Computed maximum atomic spin moment, density, mean nearest-neighbour distance and Fermi velocity for crystals of space group R-3m

The table lists maximum atomic spin moment, density, mean nearest-neighbour distance and Fermi velocity for 7 crystals of space group R-3m. We compute all values with PBEsol in VASP.

| crystal | max. spin moment of an atom (μB) | density (g/cm³) | mean nearest-neighbour distance (Å) | mean Fermi velocity (×10⁵ m/s) |
|---|---|---|---|---|
| CoNi | 1.6 | 9.437 | 2.44 | 3.41 |
| Gd2C | 7.0 | 7.967 | 2.47 | 2.84 |
| Co3Ir | 1.7 | 13.166 | 2.47 | 2.84 |
| ZnCrTe2 | 3.2 | 6.924 | 2.78 | 4.37 |
| GdScTe2 | 6.7 | 7.108 | 2.95 | 3.00 |
| Eu2TeS | 6.6 | 6.976 | 2.97 | 1.53 |
| RbSmTe2 | 5.3 | 5.366 | 3.26 | 0.65 |

For the density, Co3Ir leads the table with 13.166 g/cm³, and RbSmTe2 comes last with 5.366 g/cm³. The density and the mean nearest-neighbour distance tend to move in opposite directions: a higher density usually comes with a smaller mean nearest-neighbour distance. Compare Co3Ir with CoNi: the density of Co3Ir is higher (13.166 g/cm³ against 9.437 g/cm³), and still its mean nearest-neighbour distance is larger, at 2.47 Å against 2.44 Å. The 4 crystals that contain tellurium have a mean density of 6.593 g/cm³. The others average 10.190 g/cm³.